## Crystals of three elements compared by birefringence and elastic constant C44

Using the unnamed code with PBEsol, birefringence and elastic constant C44 were calculated for 7 crystals of three elements. The table gives the results.

```
crystal         structure  birefringence, extraordinary less ordinary index  C44 (GPa)
VGa3O7                R3m                                            0.0015         58
CsP4F13               I-4                                            0.0342          3
HfRhP        half-Heusler                                            0.0000         76
RbInS2             I4/mcm                                            0.3067         10
K4I3Cl              Im-3m                                            0.0000          5
CsSrI3   cubic perovskite                                            0.0000          3
Zn3CdS4             P-43m                                            0.0000         40
```

Within this set, the elastic constant C44 cannot be read off from the birefringence.